For 6 crystals that contain hafnium we give the density of states near the Fermi level, mean nearest-neighbour distance and formation energy. All values were computed with PBEsol using Quantum ESPRESSO.

```
crystal     structure  DOS within 0.2 eV of the Fermi level (states/eV per atom)  mean nearest-neighbour distance (Å)  formation energy (eV/atom)
Hf2CoNiSi2        R3m                                                        1.2                                2.468                     -0.7148
Hf4TiC5          Immm                                                        0.1                                2.258                     -0.9668
ZrHf2NbN4       P-6m2                                                        0.4                                2.223                     -1.7524
HfTaC2         P4/nmm                                                        0.2                                2.223                     -0.8641
HfTiN          Pmn2_1                                                        0.5                                2.123                     -1.4011
HfTi4N5          C2/m                                                        0.4                                2.084                     -1.9431
```

The extremes of mean nearest-neighbour distance are Hf2CoNiSi2 with 2.468 Å and HfTi4N5 with 2.084 Å. On the whole, the formation energy is higher where the mean nearest-neighbour distance is larger. Compare Hf4TiC5 with HfTaC2: the mean nearest-neighbour distance is 2.258 Å and 2.223 Å respectively, so Hf4TiC5 has the larger mean nearest-neighbour distance, yet its formation energy is lower (-0.9668 eV/atom against -0.8641 eV/atom).